For 11 crystals that contain gallium, the band gap, mean nearest-neighbour distance and density were calculated with WC using SIESTA 5.4.2, and the results are gathered in the following table. It should be kept in mind that the mean atomic mass is determined by the formula and is not an outcome of the calculations.

```
crystal	mean atomic mass (u)	band gap (eV)	mean nearest-neighbour distance (Å)	density (g/cm³)
Ga3As2P (P3m1)	65.0	0.680	2.4185	4.8
Al3GaSe6 (R3)	62.4	0.602	2.5276	5.0
GaAgO2 (R-3m)	52.4	0.583	2.0298	7.2
YGaN2 (P-4m2)	46.7	0.367	2.0783	5.3
GaInN2 (P3m1)	53.1	0.271	2.0071	6.5
Ga2InAs2P (P3m1)	72.5	0.269	2.4507	5.0
AlGa2Sb3 (Cm)	88.6	0.194	2.6667	5.0
Ga2Se3 (R-3c)	75.3	0.000	2.5565	5.7
GaIn3As4 (Pmm2)	89.2	0.000	2.5654	5.4
Ga4Ag2As2Se3S (C2)	76.1	0.000	2.4351	5.3
GaIn3As4 (P-43m)	89.2	0.000	2.5560	5.4
```

The band gap and the mean atomic mass tend to run in opposite directions here: a larger band gap usually goes together with a lower mean atomic mass. Ga3As2P runs against this tendency: its band gap of 0.680 eV is larger than that of YGaN2 (0.367 eV), yet its mean atomic mass, 65.0 u, is higher than the 46.7 u found for YGaN2.